## Crystals of space group I4/mmm compared by basal-plane Drude plasma energy and density of states near the Fermi level

Collected here are 7 crystals of space group I4/mmm together with their basal-plane Drude plasma energy and density of states near the Fermi level, as calculated in the unnamed code with PBEsol.

```
crystal   basal-plane Drude plasma energy (eV)  DOS within 0.2 eV of the Fermi level (states/eV per atom)
ZrNi2Si2                                 4.601                                                        0.6
ZrRu2Si2                                 4.428                                                        0.4
Cu2Ag                                    8.571                                                        0.3
W3Mo2                                    7.895                                                        0.5
Nb2VCN2                                  8.393                                                        0.6
RbO2                                     1.550                                                        1.8
InNi3                                    3.919                                                        1.4
```

Of the crystals in the table, RbO2 has the highest density of states near the Fermi level, at 1.8 states/eV per atom, while Cu2Ag has the lowest, at 0.3 states/eV per atom. Crystals with a higher basal-plane Drude plasma energy tend to have a lower density of states near the Fermi level. Not every pair fits, however. Compared with ZrRu2Si2, Nb2VCN2 has the higher basal-plane Drude plasma energy, 8.393 eV against 4.428 eV, and still its density of states near the Fermi level of 0.6 states/eV per atom is higher than the 0.4 states/eV per atom of ZrRu2Si2.